**Crystals of space group P3m1, mean nearest-neighbour distance, formation energy and density**

This entry collects mean nearest-neighbour distance, formation energy and density of 9 crystals of space group P3m1. We calculated everything with PBE+D3, using CP2K 2026.2.

| crystal | mean nearest-neighbour distance (Å) | formation energy (eV/atom) | density (g/cm³) |
|---|---|---|---|
| SiPb3 | 2.8091 | 0.4189 | 7.3 |
| Hg3Te2S | 2.7067 | -0.1010 | 7.6 |
| In3AsP2 | 2.5853 | -0.2675 | 4.9 |
| AlIn3As3P | 2.5496 | -0.2968 | 4.8 |
| GaInAsP | 2.4594 | -0.3187 | 4.9 |
| GaAlAs2 | 2.4721 | -0.4087 | 4.4 |
| Ga3AsP2 | 2.3878 | -0.4366 | 4.4 |
| Al3AsP2 | 2.3872 | -0.6160 | 2.8 |
| Zn5HgS6 | 2.3474 | -0.7857 | 4.8 |

SiPb3 comes out with the highest formation energy, 0.4189 eV/atom. The lowest formation energy belongs to Zn5HgS6, at -0.7857 eV/atom. Mean nearest-neighbour distance and formation energy tend to go up together here: where the mean nearest-neighbour distance is larger, the formation energy is mostly higher as well. Not every pair follows it. For GaAlAs2 the mean nearest-neighbour distance is 2.4721 Å and for GaInAsP it is 2.4594 Å, but the formation energy of GaAlAs2 (-0.4087 eV/atom) is lower than that of GaInAsP (-0.3187 eV/atom). Down the group the formation energy goes up step by step, as Al3AsP2 -0.6160 eV/atom, Ga3AsP2 -0.4366 eV/atom, In3AsP2 -0.2675 eV/atom shows.